### Calculated band gap, effective electron mass and volume per atom of crystals that contain oxygen

In this example we look at 10 crystals that contain oxygen. For each of them the table gives the band gap, effective electron mass and volume per atom, all calculated with r2SCAN using the unnamed plane-wave code.

\begin{tabular}{lrrr}
\hline
crystal & band gap (eV) & electron mass (mₑ) & volume per atom (Å³) \\
\hline
TaAgO3 (Fd-3m) & 1.4 & 0.447 & 14.133 \\
Sc2TaVO8 (I-4) & 2.8 & 3.419 & 10.689 \\
K2GaBO4 (F-43m) & 4.2 & 0.438 & 13.434 \\
SrMnSO6 (P312) & 1.9 & 1.318 & 11.682 \\
K4ZrCO6 (Imm2) & 3.8 & 0.589 & 17.707 \\
Ba3SnO5 (I4/mcm) & 2.0 & 0.460 & 18.456 \\
SrTiO3 (P4mm) & 2.3 & 0.618 & 11.951 \\
Zr3HfO8 (P4/mmm) & 3.9 & 0.910 & 10.935 \\
MgAs2O6 (C2/m) & 3.3 & 0.446 & 12.316 \\
Ba4Zr2SnPbO12 (I4/mmm) & 1.8 & 0.296 & 14.873 \\
\hline
\end{tabular}

In most cases, the crystal with the larger volume per atom of a pair is also the one whose effective electron mass is smaller, so one property tends to fall as the other rises. We should not expect the rule to hold for every pair. For K4ZrCO6 and K2GaBO4, the volume per atom values are 17.707 Å³ and 13.434 Å³, so K4ZrCO6 has the larger one, but the effective electron mass values are 0.589 mₑ and 0.438 mₑ, and the effective electron mass of K4ZrCO6 is larger. We see the same kind of exception when we compare Ba3SnO5 with MgAs2O6. The volume per atom of Ba3SnO5 is larger, 18.456 Å³ rather than 12.316 Å³, but its effective electron mass is larger, with 0.460 mₑ for Ba3SnO5 and 0.446 mₑ for MgAs2O6. If we sort the table by volume per atom, Ba3SnO5 comes out on top with 18.456 Å³, and Sc2TaVO8 sits at the bottom with 10.689 Å³.